For 13 crystals of space group P-4m2, we calculated the band gaps with LDA, using GPAW 26.7.0. The results are collected in the table. Note the two steps: the structures were relaxed with r2SCAN, and the properties were calculated afterwards with a different method. The column with the mean atomic mass was not calculated in the simulations but taken from the formula of each crystal.

```
crystal      mean atomic mass (u)  band gap (eV)
MgCdS2                      50.21           1.82
MgCdSe2                     73.66           1.23
MgCdTe2                     97.98           1.20
Zn6Te5S                     88.53           0.92
Ta2Fe2BiSb                 134.05           0.80
AlCuSe2                     62.12           0.53
SiGe7                       67.06           0.16
In2BiSb                    140.09           0.00
In3AgAs2Te2                107.17           0.00
In2SbP                      95.59           0.00
VCr5Si2                     45.89           0.00
AgBi3As2Te2                142.48           0.00
Mg2Co3Cu3C2                 44.01           0.00
```

Look at the series MgCdS2 1.82 eV, MgCdSe2 1.23 eV, MgCdTe2 1.20 eV. One element goes down its group from left to right, and the band gap decreases every time. If you sort the crystals by band gap, the mean atomic mass column shows no clear pattern. The 3 crystals that contain cadmium have a mean band gap of 1.42 eV, the others one of 0.24 eV.